For 11 crystals that contain caesium, we calculated the mean nearest-neighbour distance and density. The calculations used PET-MAD-S 1.6 and were carried out in UPET. The mean atomic mass is not a computed result. It follows directly from each formula.

| crystal | structure | mean atomic mass (u) | mean nearest-neighbour distance (Å) | density (g/cm³) |
|---|---|---|---|---|
| Cs2LiYCl6 | Fm-3m | 57 | 2.83 | 3.301 |
| Cs3Sb | P6_3/mmc | 130 | 3.86 | 3.861 |
| CsCdI2Br | Pmmm | 116 | 3.11 | 4.947 |
| CsRbSn2Pb2O7 | P3 | 76 | 2.16 | 5.680 |
| CsLiMoS4 | F-43m | 52 | 2.51 | 2.141 |
| CsBr | P6_3/mmc | 106 | 3.58 | 2.928 |
| Cs2AlCuCl6 | Fm-3m | 57 | 2.63 | 3.811 |
| Cs2InAgCl6 | Fm-3m | 70 | 2.79 | 4.000 |
| CsRbW4O12 | F-43m | 64 | 2.07 | 6.951 |
| CsSbSe2 | P2/c | 103 | 2.82 | 4.285 |
| Cs2LaAgCl6 | Fm-3m | 73 | 2.96 | 3.643 |

The mean nearest-neighbour distance is largest for Cs3Sb (3.86 Å) and smallest for CsRbW4O12 (2.07 Å). There is a clear tendency here. The mean nearest-neighbour distance is usually larger when the mean atomic mass is higher. CsRbSn2Pb2O7 and Cs2LiYCl6 break the pattern. The mean atomic mass of CsRbSn2Pb2O7, 76 u, is higher than the 57 u of Cs2LiYCl6. Even so, its mean nearest-neighbour distance is smaller: 2.16 Å against 2.83 Å.